Calculations with PBE in the unnamed plane-wave code gave the maximum shift of a host atom, defect formation energy and gap between filled and empty levels for 14 point defects in crystals that contain selenium, which are tabulated below.

```json
[
  {"crystal": "Zn6SeS5", "crystal structure": "Cm", "defect": "Se-on-S antisite (site 2 of 5), cell of 24 atoms", "max. shift of a host atom (Å)": 0.091, "defect formation energy (eV)": 0.27, "gap between filled and empty levels (eV)": 1.7},
  {"crystal": "Ti3Se2O4", "crystal structure": "C2", "defect": "O vacancy (site 2 of 3), cell of 26 atoms", "max. shift of a host atom (Å)": 0.396, "defect formation energy (eV)": 5.89, "gap between filled and empty levels (eV)": 0.7},
  {"crystal": "Bi2Se2O", "crystal structure": "–", "defect": "Se vacancy (4-fold site), sheet, cell of 19 atoms", "max. shift of a host atom (Å)": 0.805, "defect formation energy (eV)": 1.03, "gap between filled and empty levels (eV)": 0.5},
  {"crystal": "TeSe", "crystal structure": "C2", "defect": "O interstitial, cell of 37 atoms", "max. shift of a host atom (Å)": 0.335, "defect formation energy (eV)": -0.51, "gap between filled and empty levels (eV)": 0.4},
  {"crystal": "Hg4GeSnSe8", "crystal structure": "C2", "defect": "Hg vacancy (site 3 of 3), cell of 27 atoms", "max. shift of a host atom (Å)": 1.220, "defect formation energy (eV)": 1.30, "gap between filled and empty levels (eV)": 0.4},
  {"crystal": "WSeS", "crystal structure": "–", "defect": "W vacancy, sheet, cell of 35 atoms", "max. shift of a host atom (Å)": 0.119, "defect formation energy (eV)": 5.69, "gap between filled and empty levels (eV)": 0.2},
  {"crystal": "Zr2Sn2SeS7", "crystal structure": "Cm", "defect": "Se interstitial, cell of 25 atoms", "max. shift of a host atom (Å)": 1.680, "defect formation energy (eV)": 0.59, "gap between filled and empty levels (eV)": 0.1},
  {"crystal": "Cd5Hg2Te6Se", "crystal structure": "Imm2", "defect": "Cd interstitial, cell of 29 atoms", "max. shift of a host atom (Å)": 1.683, "defect formation energy (eV)": 1.07, "gap between filled and empty levels (eV)": 0.1},
  {"crystal": "In4Se3S3", "crystal structure": "R32", "defect": "H interstitial, cell of 31 atoms", "max. shift of a host atom (Å)": 0.385, "defect formation energy (eV)": 0.56, "gap between filled and empty levels (eV)": 0.0},
  {"crystal": "Zn7HgSe2S6", "crystal structure": "Cm", "defect": "Zn vacancy (site 5 of 7), cell of 31 atoms", "max. shift of a host atom (Å)": 0.174, "defect formation energy (eV)": 3.34, "gap between filled and empty levels (eV)": 0.0},
  {"crystal": "Sc2SeO2", "crystal structure": "I4/mmm", "defect": "Sc vacancy, cell of 44 atoms", "max. shift of a host atom (Å)": 0.218, "defect formation energy (eV)": 8.12, "gap between filled and empty levels (eV)": 0.0},
  {"crystal": "ZnHg2SeS2", "crystal structure": "P3m1", "defect": "Hg-on-Zn antisite, cell of 24 atoms", "max. shift of a host atom (Å)": 0.213, "defect formation energy (eV)": 0.95, "gap between filled and empty levels (eV)": 0.0},
  {"crystal": "Pb4TeSeS2", "crystal structure": "R3m", "defect": "Pb vacancy (next to 6 S), cell of 31 atoms", "max. shift of a host atom (Å)": 0.278, "defect formation energy (eV)": 2.23, "gap between filled and empty levels (eV)": 0.0},
  {"crystal": "GaSb3Te2Se4", "crystal structure": "–", "defect": "Te-on-Sb antisite (next to 6 Se), sheet, cell of 20 atoms", "max. shift of a host atom (Å)": 0.226, "defect formation energy (eV)": 1.16, "gap between filled and empty levels (eV)": 0.0}
]
```

Within this set of crystals, the maximum shift of a host atom showed no clear dependence on the gap between filled and empty levels.